Calculated data: defect formation energy and maximum shift of a host atom of 11 boron interstitials. Method: PET-OMAD-S. Program: UPET.

| crystal | crystal structure | defect | defect formation energy (eV) | max. shift of a host atom (Å) |
|---|---|---|---|---|
| Ti2NO | R-3m | B interstitial, cell of 29 atoms | 3.34 | 1.458 |
| W3MoN4 | P3m1 | B interstitial, cell of 33 atoms | 0.54 | 1.047 |
| SiP2 | Pa-3 | B interstitial, cell of 25 atoms | 1.22 | 0.804 |
| CaIr2 | cubic Laves | B interstitial, cell of 25 atoms | 1.26 | 0.569 |
| ZrTiN2 | P4/mmm | B interstitial, cell of 33 atoms | 4.09 | 0.556 |
| Pt2MoSi3 | Pmc2_1 | B interstitial, cell of 25 atoms | 1.47 | 0.403 |
| Zr4HfTiSi4 | P4/m | B interstitial, cell of 31 atoms | -0.70 | 0.259 |
| Zr2InC | P6_3/mmc | B interstitial, cell of 33 atoms | 1.42 | 0.144 |
| NaPt3B | P6/mmm | B interstitial, cell of 31 atoms | -0.32 | 0.104 |
| Pd | I4/mmm | B interstitial, +1% biaxial strain in the (001) plane, cell of 28 atoms | -1.02 | 0.100 |
| Ta2Nb3N5 | P-6m2 | B interstitial, cell of 41 atoms | 3.87 | 0.090 |

The defect formation energy of the B interstitial in ZrTiN2 is 4.09 eV, the highest here. The defect formation energy of the B interstitial in Pd is -1.02 eV, the lowest here. There is no clear link between maximum shift of a host atom and defect formation energy here. Mean defect formation energy: 2.96 eV for the 4 crystals that contain nitrogen, 0.48 eV for the rest. The energies listed assume neutral defects and the pure elements as the source and sink of atoms.